### Results for crystals that contain titanium: minimum direct gaps

Calculations with LDA in Quantum ESPRESSO 7.5 gave the minimum direct gaps of the 12 crystals that contain titanium listed here. These calculations started from structures that had already been relaxed with PBEsol. The mean atomic mass required no calculation. It was determined from the formula of each crystal.

| crystal | mean atomic mass (u) | minimum direct gap (eV) |
|---|---|---|
| TiSi3C4 (P-4m2) | 23 | 1.3 |
| TiSiO4 (Pmmm) | 23 | 1.2 |
| Ti3SiO8 (C2/m) | 25 | 1.4 |
| TiSiC2 (P3m1) | 25 | 1.0 |
| TiO2 (I4_1/amd) | 27 | 2.4 |
| TiO2 (P4_2/nmc) | 27 | 2.4 |
| SrTiO3 (I4/mcm) | 37 | 1.9 |
| ZrHfTi2O8 (P422) | 41 | 3.0 |
| Sr2HfTiO6 (C2/m) | 50 | 2.7 |
| Sr2TiPbO6 (Fm-3m) | 53 | 2.0 |
| Ba2HfTiO6 (P4/mmm) | 60 | 2.4 |
| ZrTiPb2O6 (R3m) | 65 | 2.7 |

A higher mean atomic mass generally went together with a larger minimum direct gap. Ba2HfTiO6 was an exception when compared with ZrHfTi2O8. Its mean atomic mass was higher, 60 u against 41 u, and yet its minimum direct gap was smaller, 2.4 eV against 3.0 eV. A further case was recorded for TiSiC2 and TiSi3C4: although the mean atomic mass of TiSiC2 (25 u) was higher than that of TiSi3C4 (23 u), the minimum direct gap of TiSiC2 (1.0 eV) was smaller than that of TiSi3C4 (1.3 eV). At 3.0 eV, ZrHfTi2O8 showed the largest minimum direct gap of the table. TiSiC2 showed the smallest minimum direct gap, at 1.0 eV.